The data set contains 11 crystals of two elements. For each, the extinction coefficient at 193 nm, reflectance at 589 nm and refractive index at 193 nm were calculated with LDA, using GPAW.

| crystal | extinction coefficient at 193 nm | reflectance at 589 nm (%) | refractive index at 193 nm |
|---|---|---|---|
| HgTe (P6_3/mmc) | 1.66 | 42.27 | 1.211 |
| Ta2Cu3 (P4/nmm) | 2.21 | 52.78 | 1.339 |
| MoSe2 (P6_3/mmc) | 2.13 | 45.84 | 1.342 |
| HgSe (P6_3/mmc) | 1.66 | 34.07 | 1.432 |
| SnTe (rock salt) | 2.00 | 73.37 | 1.495 |
| Y2Se3 (P-3m1) | 2.27 | 34.36 | 1.686 |
| HgS (P6_3/mmc) | 1.78 | 28.67 | 1.729 |
| BeO (P4_2/mnm) | 0.00 | 7.30 | 1.923 |
| TaAg (CsCl type) | 2.29 | 55.45 | 2.090 |
| TaP (I4_1md) | 2.59 | 46.98 | 2.464 |
| SiC (P3m1) | 1.88 | 22.43 | 3.950 |

- Of the crystals listed, SnTe has the highest reflectance at 589 nm (73.37 %) and BeO the lowest (7.30 %).
- A higher extinction coefficient at 193 nm goes, for most of the crystals, with a higher reflectance at 589 nm.
- The tendency does not hold for Y2Se3 and SnTe. Although the extinction coefficient at 193 nm of Y2Se3 is higher (2.27 compared with 2.00), its reflectance at 589 nm, 34.36 %, is lower than that of SnTe, 73.37 %.
- Along the series HgS 28.67 %, HgSe 34.07 %, HgTe 42.27 %, in which one element is replaced by the next one down its group, the reflectance at 589 nm increases at each step.
- Of the crystals listed, 3 contain tantalum. Their mean reflectance at 589 nm is 51.74 %, against 36.04 % for the remainder.